## Films that contain oxygen: electron affinity, ionisation energy and band gap

We start from a table of 12 films that contain oxygen. The columns give the electron affinity, ionisation energy and band gap, which were obtained from vdW-DF-cx calculations run in VASP. Before these calculations, the crystal structures had been relaxed with PBE.

```
crystal       crystal structure    film  electron affinity (eV)  ionisation energy (eV)  band gap (eV)
In2O3(010)                 Pbcn  11.2 Å                     6.2                     6.5           0.25
Cu2O(111)                 Pn-3m  12.5 Å                     4.5                     4.9           0.45
MgTiO3(0001)                R-3  18.7 Å                     2.4                     4.4           2.05
MgPbO2(100)              P4/nmm   6.4 Å                     3.5                     5.6           2.13
LaYO3(11-20)               P3m1   7.6 Å                     1.9                     4.3           2.43
ZrO2(100)              P4_2/nmc   9.1 Å                     2.3                     5.2           2.86
HfTiO4(010)                  Pc  10.0 Å                     4.4                     7.3           2.94
HfO2(001)                rutile  19.4 Å                     2.4                     5.8           3.42
YNbO4(001)                 P2/c  10.6 Å                     3.9                     7.3           3.43
SiO2(001)              P4_12_12  10.6 Å                     4.6                     8.2           3.61
SiGeO4(110)              C222_1  15.2 Å                     4.4                     8.3           3.94
AlPO4(001)                 P2_1  13.5 Å                     3.4                     7.9           4.49
```

- The band gap ranges from 0.25 eV for In2O3(010) up to 4.49 eV for AlPO4(001).
- Now compare band gap with ionisation energy. On the whole, the crystals with a larger band gap are also the ones whose ionisation energy is higher.
- An exception appears with LaYO3(11-20) and In2O3(010). Although LaYO3(11-20) has the larger band gap (2.43 eV against 0.25 eV), its ionisation energy of 4.3 eV is lower than the 6.5 eV of In2O3(010).